### Calculated density, formation energy and band gap of crystals of four elements

Each row of the table is one of 9 crystals of four elements. The columns give the density, formation energy and band gap. All entries were obtained with r2SCAN+rVV10 in the unnamed plane-wave code.

```
crystal      structure  density (g/cm³)  formation energy (eV/atom)  band gap (eV)
SiGe4Sn2Pb          Pm             5.84                       0.156          0.000
Cr2WMoSi8          P-1             6.73                      -0.333          0.000
Al2GaSbAs2        P3m1             4.43                      -0.397          0.313
Co2IrRuSi8        Pmmm             6.46                      -0.405          0.000
NiRuSiGe            Pm             8.17                      -0.428          0.000
Al2Si2TeS         P2/m             3.06                      -0.503          1.267
AlCu2BS4           I-4             3.80                      -0.763          2.104
TiNi4SiO8        F-43m             5.35                      -2.068          2.276
Ba4SrZr5O15       Cmmm             6.05                      -3.656          3.754
```

The table shows a tendency. A larger band gap usually comes with a lower formation energy. Al2GaSbAs2 and NiRuSiGe go against this tendency. Al2GaSbAs2 has the larger band gap, 0.313 eV against 0.000 eV. Yet its formation energy is higher, -0.397 eV/atom against -0.428 eV/atom. Split the table into the 6 crystals that contain silicon and the others. The mean band gap is 0.590 eV in the first group. It is 2.057 eV in the second.